This entry collects band gaps for 8 crystals of space group P3m1. The values come from PBE calculations carried out in VASP 6.6.1. All structures used here had previously been relaxed with PBEsol. The mean atomic mass column is derived from the formula, not from the calculations.

| crystal | mean atomic mass (u) | band gap (eV) |
|---|---|---|
| TiSiSn2O8 | 36.8 | 3.03 |
| ScAlInN3 | 38.1 | 1.71 |
| HfMoCN | 75.1 | 0.00 |
| Ga2In4Sb5N | 101.8 | 0.00 |
| ZnCdSe2 | 83.9 | 0.76 |
| TiSi3O8 | 21.7 | 4.27 |
| TiPb2C3 | 83.0 | 0.00 |
| Ge7Sn | 78.4 | 0.00 |

Among the 3 crystals that contain titanium, the band gap averages 2.43 eV. Among the remaining crystals it averages 0.49 eV. The mean atomic mass and the band gap tend to move in opposite directions across the table. ZnCdSe2 does not follow this pattern: its band gap is larger than that of HfMoCN (0.76 eV against 0.00 eV), yet its mean atomic mass is higher (83.9 u against 75.1 u).